The band gap and mean nearest-neighbour distance of 14 films with (110) faces that contain oxygen appear in the table that follows. They come from calculations with PBEsol, carried out in Quantum ESPRESSO.

| crystal | crystal structure | film | band gap (eV) | mean nearest-neighbour distance (Å) |
|---|---|---|---|---|
| BeO(110) | P4_2/mnm | 8.2 Å | 5.4 | 1.575 |
| SiO2(110) | – | 11 Å, O at the surface | 3.8 | 1.597 |
| ZrHfO4(110) | I4_1/a | 3.6 Å | 3.7 | 1.981 |
| SnSiO4(110) | C222_1 | 5.1 Å | 2.7 | 1.705 |
| MgO(110) | rock salt | 14.9 Å | 2.2 | 2.064 |
| TiO2(110) | P4_2/mnm | 13.0 Å | 2.1 | 1.863 |
| TaNO(110) | P2_1/c | 10.5 Å | 1.7 | 1.988 |
| Ba2LiReO6(110) | Fm-3m | 8.6 Å | 1.7 | 2.054 |
| Mg2ZnCdO4(110) | P4mm | 8.8 Å | 1.2 | 2.097 |
| Cu4SO(110) | P-43m | 6.4 Å | 0.6 | 1.923 |
| VCrO4(110) | Cmcm | 9.2 Å | 0.2 | 1.728 |
| ZnCdO2(110) | P4/mmm | 9.1 Å | 0.0 | 2.165 |
| LaO(110) | rock salt | 9.0 Å | 0.0 | 2.457 |
| Ba2LiOsO6(110) | Fm-3m | 11.4 Å | 0.0 | 2.062 |

Although MgO(110) and Ba2LiOsO6(110) share practically the same mean nearest-neighbour distance (2.064 Å, 2.062 Å), their band gaps of 2.2 eV and 0.0 eV are clearly apart. As a general tendency, where the mean nearest-neighbour distance is larger, the band gap is smaller. Compare MgO(110) with VCrO4(110): MgO(110) has the larger mean nearest-neighbour distance, 2.064 Å as against 1.728 Å, and yet its band gap (2.2 eV) is larger than that of VCrO4(110) (0.2 eV).